Calculations with PBE, carried out in VASP, give the density, volume per atom and minimum direct gap of the 9 crystals of three elements listed below.

```
crystal   structure  density (g/cm³)  volume per atom (Å³)  minimum direct gap (eV)
La2I3Br3        P-6              5.1                  36.3                      2.5
Cs2TeCl6      Fm-3m              3.2                  35.2                      2.9
KAu3S2         C2/m              6.8                  28.3                      1.4
Si3GeO8          P3              2.4                  16.7                      4.6
HfSnC2           Cm              8.2                  16.2                      1.9
ZnSO4          Pnma              3.7                  12.0                      3.8
ScNbO4         P2_1              5.0                  11.2                      2.8
TaAlO4         R-3m              7.8                   9.7                      1.8
HfSi3O8        P2/m              5.9                   9.2                      1.8
```

Where the density is higher, the minimum direct gap is mostly smaller. For HfSnC2 and KAu3S2 the tendency does not hold. With 8.2 g/cm³, the density of HfSnC2 is higher than the 6.8 g/cm³ of KAu3S2, yet its minimum direct gap, 1.9 eV, is larger than 1.4 eV. Among these crystals, the largest minimum direct gap belongs to Si3GeO8 (4.6 eV) and the smallest minimum direct gap to KAu3S2 (1.4 eV).